Computed density and band gap for crystals of space group P1

This table gathers density and band gap for 8 crystals of space group P1. All of them came from PBEsol calculations run in VASP.

```
crystal       density (g/cm³)  band gap (eV)
Mg4Te2SeS                3.38          1.926
NaLi7HfO6                4.06          4.762
Al3Ga3PN5                4.44          1.639
Sn4Se5S3                 4.55          1.214
Li4GeSn3N4O4             4.81          1.837
CrWMo2O12                4.84          1.197
Ge6TeSe2S3               5.22          0.204
Hg4TeSeS2                7.81          0.000
```

The highest density belonged to Hg4TeSeS2 (7.81 g/cm³), the lowest to Mg4Te2SeS (3.38 g/cm³). Crystals with a larger band gap mostly had a lower density. Not every pair followed this tendency. NaLi7HfO6 had the larger band gap (4.762 eV against 1.926 eV for Mg4Te2SeS), yet its density was higher: 4.06 g/cm³ against 3.38 g/cm³.